# The volume per atom and formation energy of crystals of space group Pm that contain carbon from calculation

We calculated the volume per atom and formation energy of 12 crystals of space group Pm that contain carbon with PBEsol in VASP. The table collects the results.

```
crystal,volume per atom (Å³),formation energy (eV/atom)
GeSn2Pb4C,26.4,0.4088
GePb6C,27.6,0.4424
Ta4NbV3C4,12.6,-0.5623
TaSi5Ge4C2,16.0,0.1960
ZrSiC2,11.8,-0.2630
Ti4AlSiC2,13.1,-0.6521
Zr3Si5Ge4C4,14.9,-0.0626
Si5Ge4Sn3C4,16.7,0.3579
Al3Ga5C6,11.9,0.2777
Ti4Ge3C,16.5,-0.2576
Si4GeSn2C,20.8,0.2928
VSiC2,9.6,-0.1162
```

Crystals with a higher formation energy tend to have a larger volume per atom. Compared with Ti4Ge3C, Al3Ga5C6 has the higher formation energy (0.2777 eV/atom against −0.2576 eV/atom), yet its volume per atom is smaller, at 11.9 Å³ against 16.5 Å³. The same holds for VSiC2 and Ti4AlSiC2: although the formation energy of VSiC2 (−0.1162 eV/atom) is higher than that of Ti4AlSiC2 (−0.6521 eV/atom), the volume per atom of VSiC2 (9.6 Å³) is smaller than that of Ti4AlSiC2 (13.1 Å³).